For 19 point defects in crystals that contain sulfur we calculated the gap between filled and empty levels and maximum shift of a host atom with rev-vdW-DF2 in VASP, and the table collects those values.

| crystal | crystal structure | defect | gap between filled and empty levels (eV) | max. shift of a host atom (Å) |
|---|---|---|---|---|
| Mo4Te5S3 | P3m1 | O interstitial, cell of 37 atoms | 0.017 | 1.662 |
| GeSb2S4 | R3m | Ge vacancy, cell of 27 atoms | 0.243 | 0.912 |
| NbReW2S8 | Pmm2 | Re-on-S antisite (site 3 of 4), cell of 24 atoms | 0.000 | 0.204 |
| Ni2SbPS6 | P31m | Ni vacancy, cell of 29 atoms | 0.000 | 0.182 |
| Hf2Sn2Se5S3 | P3m1 | Sn-on-Hf antisite (site 1 of 2), cell of 36 atoms | 0.000 | 0.129 |
| WMoSe3S | P3m1 | S vacancy (next to 3 Mo), cell of 35 atoms | 0.000 | 0.121 |
| ZnSnSeS | R3m | Se vacancy, cell of 27 atoms | 0.418 | 0.288 |
| Mo2TeS3 | Pmn2_1 | Mo interstitial, cell of 25 atoms | 0.000 | 0.934 |
| WMoTeS3 | P3m1 | Mo-on-Te antisite, cell of 24 atoms | 0.000 | 0.100 |
| W2SeS3 | P3m1 | F interstitial, cell of 25 atoms | 0.000 | 0.491 |
| W3MoSe3S5 | Pm | Mo-on-Se antisite (next to 1 Mo and 2 W), cell of 24 atoms | 0.000 | 0.104 |
| W2Te2SeS | P3m1 | S-on-Te antisite (site 1 of 2), cell of 24 atoms | 0.414 | 0.061 |
| GaInS2 | P6_3mc | Ga-on-In antisite, cell of 32 atoms | 0.891 | 0.182 |
| Mo4Se7S | Pm | S-on-Se antisite (site 4 of 7), cell of 24 atoms | 0.812 | 0.025 |
| WMoTe3S | P3m1 | S-on-Te antisite (site 1 of 3), +2.4% biaxial strain in the (0001) plane, cell of 24 atoms | 0.000 | 0.093 |
| Mo4SeS7 | P3m1 | S vacancy (site 5 of 7), cell of 35 atoms | 0.270 | 0.074 |
| Mo2TeSe2S | P3m1 | Mo-on-Se antisite (site 2 of 2), cell of 24 atoms | 0.000 | 0.087 |
| PtSnSe2S2 | Pm | Pt-on-Se antisite (next to 2 Pt and 1 Sn), cell of 24 atoms | 0.560 | 0.361 |
| WMoTe2SeS | P3m1 | Mo vacancy (next to 3 Se and 3 Te), cell of 35 atoms | 0.000 | 0.180 |

For gap between filled and empty levels and maximum shift of a host atom, there's no clear pattern across the table. The maximum shift of a host atom spans from 0.025 Å for the S-on-Se antisite in Mo4Se7S up to 1.662 Å for the O interstitial in Mo4Te5S3.